Using Quantum ESPRESSO at the PBEsol level, we calculated the lattice parameter a, shear modulus, elastic constant C11 and elastic constant C12 of 8 crystals of the Cu3Au type. The values are listed below.

```
crystal,a (Å),shear modulus (GPa),C11 (GPa),C12 (GPa)
CaTl3,4.753,16,54,33.22
ZrHg3,4.364,33,126,91.75
Pt3Pb,4.062,53,260,180.70
YPd3,4.060,62,203,119.02
HfZn3,3.969,50,148,101.24
ScPt3,3.947,110,337,176.03
Ni3Pb,3.745,73,246,134.62
Ni3Pt,3.601,105,324,192.00
```

The shear modulus and the lattice parameter a broadly move in opposite directions. A crystal with a higher shear modulus will usually have a smaller lattice parameter a, though not always. Pt3Pb and HfZn3 go against this tendency. The shear modulus is higher for Pt3Pb (53 GPa) than for HfZn3 (50 GPa), whereas the lattice parameter a of Pt3Pb, 4.062 Å, is larger than that of HfZn3, 3.969 Å. The 3 crystals that contain platinum have a mean lattice parameter a of 3.870 Å, compared with 4.178 Å for the others.